The table lists the band gap and formation energy of 8 crystals of space group P2_1/m, calculated with PBE in Quantum ESPRESSO. The mean atomic mass column is derived from the formula, not from the calculations.

| crystal | band gap (eV) | formation energy (eV/atom) | mean atomic mass (u) |
|---|---|---|---|
| ZrTiO4 | 2.82 | −3.1752 | 34 |
| ZrTiS4 | 0.63 | −1.3420 | 45 |
| ZrTiSe4 | 0.33 | −1.1192 | 76 |
| WMoO6 | 0.19 | −2.0256 | 47 |
| HfTiSi2 | 0.00 | −0.7723 | 71 |
| Ni3IrGe4 | 0.00 | −0.3068 | 82 |
| Pd2SiGe | 0.00 | −0.4885 | 78 |
| Ti4CoNiCu2 | 0.00 | −0.1727 | 55 |

Along the series ZrTiO4 2.82 eV, ZrTiS4 0.63 eV, ZrTiSe4 0.33 eV, in which one element is replaced by the next down its group, the band gap falls at each step. Where the band gap is larger, the formation energy is usually lower, although the relation is not strict.

Compare ZrTiS4 and WMoO6: the band gap is larger for ZrTiS4 (0.63 eV as opposed to 0.19 eV), yet the formation energy of ZrTiS4 is higher, at −1.3420 eV/atom against −2.0256 eV/atom. Splitting the table, the 3 crystals that contain zirconium give a mean band gap of 1.26 eV, while the others give 0.04 eV.